This table holds calculated minimum direct gaps for 6 crystals with the rutile structure. The calculations were done in GPAW at the PBE level. The mean atomic mass is given by the formula of each crystal and was not computed.

| crystal | minimum direct gap (eV) | mean atomic mass (u) |
|---|---|---|
| PbI2 | 2.20 | 153.67 |
| PbBr2 | 2.73 | 122.34 |
| PbCl2 | 3.18 | 92.70 |
| ZnCl2 | 2.90 | 45.43 |
| CaCl2 | 5.27 | 36.99 |
| MgCl2 | 4.28 | 31.74 |

The largest minimum direct gap in the table belongs to CaCl2, at 5.27 eV. The smallest belongs to PbI2, at 2.20 eV. There is a tendency for the minimum direct gap to be smaller when the mean atomic mass is higher. Compare PbCl2 with ZnCl2. The mean atomic mass of PbCl2 is higher (92.70 u against 45.43 u), while its minimum direct gap is larger (3.18 eV against 2.90 eV), contrary to the tendency. Going down a group in the series PbCl2 3.18 eV, PbBr2 2.73 eV, PbI2 2.20 eV, the minimum direct gap decreases at every step. The mean minimum direct gap is 2.70 eV for the 3 crystals that contain lead and 4.15 eV for all others.